# Computed change in volume per atom, distance to the site's neighbours and substitution energy of cobalt-doped crystals

We report the change in volume per atom, distance to the site's neighbours and substitution energy of 15 cobalt-doped crystals. All values were computed with PBEsol in VASP.

```
crystal,crystal structure,defect,change in volume (%),mean distance to neighbours (Å),substitution energy (eV)
Pd2Pt,P-3m1,"Co-doped, cell of 27 atoms",-0.8,2.7086,0.192
CuAuSb2,P-3m1,"Co-doped, cell of 36 atoms",-0.7,2.6484,-0.422
MnAl2Cu,P4/mmm,"Co-doped, cell of 32 atoms",-0.9,2.6049,-0.718
GaNi6Si,P4/mmm,"Co-doped, cell of 32 atoms",0.0,2.4978,0.448
ZrNi2,cubic Laves,"Co-doped, cell of 24 atoms",-0.3,2.4272,0.074
ScNi2,cubic Laves,"Co-doped, cell of 24 atoms",-0.2,2.3995,0.335
RuAs2,Pnnm,"Co-doped, cell of 24 atoms",-1.0,2.3952,0.423
SiSn,R-3m,"Co-doped, cell of 28 atoms",-1.1,2.3702,1.410
NiPtSi2,P4mm,"Co-doped, cell of 32 atoms",-1.8,2.3469,-0.198
Al2GaInO6,Cm,"Co-doped, cell of 30 atoms",1.3,2.0712,6.125
Fe2S3O12,R-3,"Co-doped, cell of 34 atoms",-1.1,1.9799,1.545
LiMnO2,Pmmn,"Co-doped, cell of 32 atoms",-2.2,1.9124,1.926
Zn2C,rutile,"Co-doped, cell of 24 atoms",-1.8,1.9051,0.301
AlF3,R-3c,"Co-doped, cell of 32 atoms",0.7,1.8968,7.956
SrCaOsH6,F-43m,"Co-doped, cell of 36 atoms",-2.0,1.5832,0.905
```

Crystals with a larger distance to the site's neighbours tend to have a lower substitution energy. The trend is not strict. The trend does not hold for Co-doped GaNi6Si and Co-doped NiPtSi2. Co-doped GaNi6Si has a distance to the site's neighbours of 2.4978 Å, which is larger than the 2.3469 Å of Co-doped NiPtSi2. Its substitution energy of 0.448 eV is still higher than the -0.198 eV of Co-doped NiPtSi2. Among these crystals, the distance to the site's neighbours is largest for Co-doped Pd2Pt (2.7086 Å). It is smallest for Co-doped SrCaOsH6 (1.5832 Å). We separate the 3 crystals that contain oxygen from the rest. Their mean distance to the site's neighbours is 1.9878 Å, against 2.3153 Å for the others.